None of the values below were measured. The band gaps of these 15 crystals that contain oxygen were calculated with LAK in VASP. The structures themselves come from an earlier relaxation with r2SCAN. Unlike the other columns, the mean atomic mass needs no calculation, since the formula alone fixes it.

<table>
<tr><th>crystal</th><th>band gap (eV)</th><th>mean atomic mass (u)</th></tr>
<tr><td>Hf2NbPb3O9 (P4/mmm)</td><td>0.00</td><td>81.0</td></tr>
<tr><td>Nb3WO8 (Cmmm)</td><td>0.00</td><td>49.2</td></tr>
<tr><td>HfVO4 (P-42_1m)</td><td>0.00</td><td>48.9</td></tr>
<tr><td>IrRuO4 (Cmmm)</td><td>0.00</td><td>59.5</td></tr>
<tr><td>Ba2TaAsO6 (P4/mmm)</td><td>0.00</td><td>62.7</td></tr>
<tr><td>TaSO (Cmmm)</td><td>0.00</td><td>76.3</td></tr>
<tr><td>ScPb2BiO6 (Amm2)</td><td>0.15</td><td>76.4</td></tr>
<tr><td>Sr2NbAlO6 (P4/mmm)</td><td>0.95</td><td>39.1</td></tr>
<tr><td>Ag3SeNO3 (R3c)</td><td>1.04</td><td>58.1</td></tr>
<tr><td>Ba2SrTi3O9 (Cmmm)</td><td>2.38</td><td>43.3</td></tr>
<tr><td>BaO2 (I4/mmm)</td><td>2.83</td><td>56.4</td></tr>
<tr><td>SiGe2SnO8 (Cmmm)</td><td>3.00</td><td>35.0</td></tr>
<tr><td>SnSiO4 (Cmmm)</td><td>3.35</td><td>35.1</td></tr>
<tr><td>GeO2 (P4_12_12)</td><td>4.23</td><td>34.9</td></tr>
<tr><td>YScSi2O7 (C2)</td><td>5.44</td><td>27.5</td></tr>
</table>

As a rule, the mean atomic mass falls as the band gap rises in this table. Not every pair fits. With a band gap of 0.15 eV, ScPb2BiO6 is ahead of Nb3WO8 at 0.00 eV, but its mean atomic mass of 76.4 u is higher than the 49.2 u of Nb3WO8.